Calculated here with PBEsol in VASP: maximum shift of a host atom and gap between filled and empty levels of 11 point defects in crystals that contain cadmium, one row per crystal.

| crystal | crystal structure | defect | max. shift of a host atom (Å) | gap between filled and empty levels (eV) |
|---|---|---|---|---|
| Mg2ZnCdO4 | P3m1 | Mg-on-Cd antisite, cell of 32 atoms | 0.23 | 1.315 |
| HgCdTe2 | P-4m2 | Hg interstitial, cell of 33 atoms | 0.18 | 0.217 |
| Zn4CdSe5 | R3m | Se vacancy (site 3 of 5), cell of 29 atoms | 0.65 | 1.024 |
| ZnIn4CdO8 | F-43m | Zn interstitial, cell of 29 atoms | 1.34 | 0.000 |
| Cd2SiGeAs4 | I-4 | Si vacancy, cell of 31 atoms | 0.64 | 0.000 |
| SrCd2As2 | P-3m1 | Cu interstitial, +1.2% biaxial strain in the (0001) plane, cell of 31 atoms | 0.22 | 0.000 |
| ZnCdSe2 | P3m1 | Se vacancy (next to 4 Cd), cell of 31 atoms | 0.73 | 1.043 |
| MgCdSeS | Pmm2 | S-on-Se antisite (site 1 of 3), cell of 24 atoms | 0.09 | 1.553 |
| MgZn4CdO6 | P2/m | Cd-on-Zn antisite (site 2 of 2), cell of 24 atoms | 0.11 | 0.453 |
| Cd4HgTe3Se2 | Imm2 | Hg-on-Cd antisite (site 2 of 4), cell of 30 atoms | 0.04 | 0.024 |
| CdPbTe2 | Cm | Cd-on-Te antisite (site 1 of 6), cell of 24 atoms | 0.24 | 0.000 |

No clear relation between maximum shift of a host atom and gap between filled and empty levels shows up in this table. Similar maximum shift of a host atom does not mean similar gap between filled and empty levels here. The Se vacancy in Zn4CdSe5 (0.65 Å) and the Si vacancy in Cd2SiGeAs4 (0.64 Å) reach 1.024 eV and 0.000 eV respectively. Mean maximum shift of a host atom: 0.61 Å for the 5 crystals that contain zinc, 0.23 Å for all others.